Below are maximum gap near the Fermi level and defect formation energy for 8 point defects in crystals that contain tungsten, as obtained from calculations with PBEsol in GPAW 26.7.0.

<table>
<tr><th>crystal</th><th>crystal structure</th><th>defect</th><th>max. gap near the Fermi level (eV)</th><th>defect formation energy (eV)</th></tr>
<tr><td>WO3</td><td>ReO3 type</td><td>O interstitial, cell of 33 atoms</td><td>0.459</td><td>6.477</td></tr>
<tr><td>WMoO6</td><td>P4/n</td><td>Mo-on-W antisite, cell of 32 atoms</td><td>0.620</td><td>0.915</td></tr>
<tr><td>WSeS</td><td>–</td><td>W-on-S antisite, sheet, cell of 36 atoms</td><td>0.785</td><td>7.162</td></tr>
<tr><td>WTe2</td><td>–</td><td>W-on-Te antisite, sheet, cell of 36 atoms</td><td>0.908</td><td>4.641</td></tr>
<tr><td>WSe2</td><td>–</td><td>Se vacancy, sheet, cell of 35 atoms</td><td>1.211</td><td>1.937</td></tr>
<tr><td>WMo2S6</td><td>–</td><td>W-on-Mo antisite, sheet, cell of 36 atoms</td><td>1.737</td><td>0.184</td></tr>
<tr><td>WMoPb2O8</td><td>I-4</td><td>Pb vacancy (site 1 of 2), cell of 23 atoms</td><td>2.272</td><td>5.091</td></tr>
<tr><td>SrWO4</td><td>I4_1/a</td><td>O vacancy, cell of 23 atoms</td><td>2.557</td><td>5.525</td></tr>
</table>

The W-on-S antisite in WSeS has the highest defect formation energy, at 7.162 eV. The W-on-Mo antisite in WMo2S6 has the lowest, at 0.184 eV. Within this set, defect formation energy does not follow maximum gap near the Fermi level in any clear way. Separating the 3 crystals that contain molybdenum from the others gives mean defect formation energies of 2.063 eV and 5.148 eV, respectively.

All defects considered are neutral. Their energies are given for atoms exchanged with the pure elements.